Below you'll find 8 films with (0001) faces with their mean nearest-neighbour distance, band gap and work function. These are calculated values. The method was PBE+D3(BJ), run in CP2K.

| crystal | crystal structure | film | mean nearest-neighbour distance (Å) | band gap (eV) | work function (eV) |
|---|---|---|---|---|---|
| Cs(0001) | – | 8 Å, Cs at the surface | 4.675 | 0.00 | 2.1 |
| K(0001) | – | 8 Å, K at the surface | 4.675 | 0.00 | 2.4 |
| Rb(0001) | – | 8 Å, Rb at the surface | 4.675 | 0.00 | 2.4 |
| Na(0001) | – | 8 Å, Na at the surface | 3.639 | 0.00 | 2.5 |
| BaSn3(0001) | P6_3/mmc | 8.1 Å | 3.249 | 0.00 | 3.5 |
| Te(0001) | P3_121 | 8.0 Å | 3.032 | 0.00 | 5.1 |
| La2Al3In3(0001) | – | 9 Å, In at the surface | 2.964 | 0.00 | 3.7 |
| LaAl3(0001) | – | 9 Å, Al at the surface | 2.859 | 0.00 | 3.3 |

Mean nearest-neighbour distance and work function mostly move in opposite directions. Where the mean nearest-neighbour distance is larger, the work function is usually smaller. Compare Te(0001) with LaAl3(0001). Te(0001) has the larger mean nearest-neighbour distance of the two, 3.032 Å against 2.859 Å. Its work function is still larger, 5.1 eV against 3.3 eV.